**Maximum shift of a host atom, maximum gap near the Fermi level and outward shift of the neighbours for point defects in crystals that contain gold**

The data set covers 6 point defects in crystals that contain gold. For each crystal it gives maximum shift of a host atom, maximum gap near the Fermi level and outward shift of the neighbours, calculated with PBE using Quantum ESPRESSO.

```
crystal,crystal structure,defect,max. shift of a host atom (Å),max. gap near the Fermi level (eV),mean outward shift of neighbours (Å)
Au2BrCl,I4_1md,"Au-on-Cl antisite, −2.4% biaxial strain in the (001) plane, cell of 32 atoms",1.06,1.665,-0.26
Au2O3,Fdd2,"O vacancy (2-fold site), cell of 29 atoms",0.21,0.582,-0.18
KAuF4,I4/mcm,"Au-on-K antisite, cell of 24 atoms",0.16,1.246,-0.11
Na4CuAuP2,C2/m,"P vacancy, cell of 31 atoms",0.20,0.581,0.02
RbAu3O2,P-3m1,"Rb vacancy, cell of 35 atoms",0.09,1.805,0.04
YAuO2,P6_3/mmc,"Au vacancy, −1.5% biaxial strain in the (0001) plane, cell of 31 atoms",0.14,2.875,0.14
```

The maximum shifts of a host atom mostly run against the outward shifts of the neighbours. A crystal with a larger outward shift of the neighbours usually has a smaller maximum shift of a host atom. The P vacancy in Na4CuAuP2 and the Au-on-K antisite in KAuF4 run against this tendency. The outward shift of the neighbours of the P vacancy in Na4CuAuP2 is larger, at 0.02 Å against -0.11 Å. Yet its maximum shift of a host atom is larger, at 0.20 Å against 0.16 Å. The maximum shift of a host atom ranges from 0.09 Å for the Rb vacancy in RbAu3O2 to 1.06 Å for the Au-on-Cl antisite in Au2BrCl.